Calculated minimum optical phonon frequency and maximum zone-centre phonon frequency without LO shift for 10 crystals that contain oxygen are given in the table. The calculations used PET-OMat-S as implemented in UPET 0.3.1.

| crystal | structure | min. optical phonon at Γ (cm⁻¹) | max. phonon at Γ, no LO shift (cm⁻¹) |
|---|---|---|---|
| Sc2MnFeO6 | Fm-3m | -368 | 796.4 |
| NaHf2FeO6 | I-42m | -236 | 843.2 |
| HfNbV2O8 | P2 | -118 | 779.0 |
| TiTa2NbO8 | C2/m | -77 | 653.3 |
| BaMnO2 | R-3m | 63 | 415.3 |
| Cd2WGeO6 | R3 | 70 | 779.1 |
| FeCuS2O8 | C2/m | 71 | 1091.1 |
| Ba3Nb2ZnO9 | P-3m1 | 88 | 748.4 |
| ZrTiO4 | C2/m | 105 | 827.1 |
| TiZnCO | R3m | 135 | 741.7 |

The maximum zone-centre phonon frequency without LO shift and the minimum optical phonon frequency vary largely independently of each other in these data. NaHf2FeO6 and ZrTiO4 have nearly the same maximum zone-centre phonon frequency without LO shift (843.2 cm⁻¹ and 827.1 cm⁻¹), but clearly different minimum optical phonon frequencies (-236 cm⁻¹ and 105 cm⁻¹).

Please keep in mind that imaginary phonon frequencies are listed here as negative numbers. Where such a value appears, the structure is not stable in this form. It should be kept in mind that such calculations do not show whether every one of these crystals can be made. Some are known only as hypothetical structures.